Crystals with the bcc structure: density and lattice parameter a

The table lists the density and lattice parameter a of 11 crystals with the bcc structure, calculated with PW91 in GPAW.

```
crystal  density (g/cm³)   a (Å)
Ag                 10.00  3.2969
Nb                  8.57  3.3020
Ta                 16.46  3.3172
Fe                  8.09  2.8408
Ru                 11.80  3.0522
Li                  0.56  3.4439
Cd                  8.04  3.5936
Mo                 10.10  3.1599
W                  18.94  3.1829
Ni                  8.88  2.7996
V                   6.27  2.9994
```

The density and the lattice parameter a show no clear relation in this table. Close in density (8.09 g/cm³ against 8.04 g/cm³), Fe and Cd still differ clearly in lattice parameter a (2.8408 Å against 3.5936 Å). The density is highest for W and lowest for Li, with values of 18.94 g/cm³ and 0.56 g/cm³.